## Ionisation energy and electron affinity in a set of films with (100) faces

The table lists 14 films with (100) faces with their ionisation energy and electron affinity, calculated with HSE03 in VASP 6.6.1. The geometries come from an earlier relaxation with PBE.

| crystal | crystal structure | film | ionisation energy (eV) | electron affinity (eV) |
|---|---|---|---|---|
| TiO2(100) | C2/m | 11.7 Å | 8.39 | 4.29 |
| CdBiS2Br(100) | C2/m | 13.2 Å | 5.52 | 4.17 |
| Sc2GeTe4(100) | I-4m2 | 5.9 Å | 5.21 | 3.95 |
| Sc2GeTe2Se2(100) | Imm2 | 5.7 Å | 4.96 | 3.82 |
| In3Sb2As(100) | Imm2 | 9.2 Å | 4.96 | 3.80 |
| SrSnN2(100) | P4/nmm | 6.0 Å | 3.98 | 3.76 |
| Ga2SbP(100) | Pmn2_1 | 8.3 Å | 5.39 | 3.67 |
| HfTiO4(100) | I-4m2 | 7.8 Å | 7.76 | 3.51 |
| Pb3TeSe2(100) | Immm | 12.8 Å | 4.84 | 3.47 |
| In3AsP2(100) | I-4m2 | 4.3 Å | 5.53 | 3.36 |
| SiGe(100) | Pmma | 9.9 Å, H-capped | 4.84 | 3.26 |
| Li3AgBrCl3(100) | I4mm | 12.9 Å | 6.63 | 2.80 |
| HfO2(100) | Pca2_1 | 10.5 Å | 7.99 | 2.65 |
| ZrO2(100) | P4_2/nmc | 9.1 Å | 5.86 | 1.80 |

Of all entries, TiO2(100) has the highest ionisation energy (8.39 eV) and SrSnN2(100) has the lowest (3.98 eV). Sorting the crystals by ionisation energy gives no clear pattern in their electron affinity.